### Computed electron affinity and ionisation energy of films with (100) faces

For 7 films with (100) faces we compute the electron affinity and ionisation energy with WC in SIESTA. The table gives the values. Before these calculations, we relax the crystal structures with r2SCAN.

| crystal | crystal structure | film | electron affinity (eV) | ionisation energy (eV) |
|---|---|---|---|---|
| Cd6TeS5(100) | C2 | 12.6 Å | 4.20 | 5.576 |
| SrCu2O3(100) | Cmmm | 7.8 Å | 4.11 | 4.212 |
| GaIn4As5(100) | I-4 | 19.0 Å | 3.78 | 4.490 |
| MgCd2S3(100) | Pmn2_1 | 4.1 Å | 3.50 | 6.296 |
| In3As2P(100) | Imm2 | 4.3 Å | 3.46 | 5.202 |
| CsAuBr3(100) | I4/mmm | 15.3 Å | 5.25 | 6.261 |
| Mg4ZnO5(100) | C2/m | 8.6 Å | 3.97 | 4.109 |

Comparing the electron affinity with the ionisation energy, we see no consistent pattern. CsAuBr3(100) has the largest electron affinity in the table (5.25 eV), and In3As2P(100) has the smallest electron affinity (3.46 eV).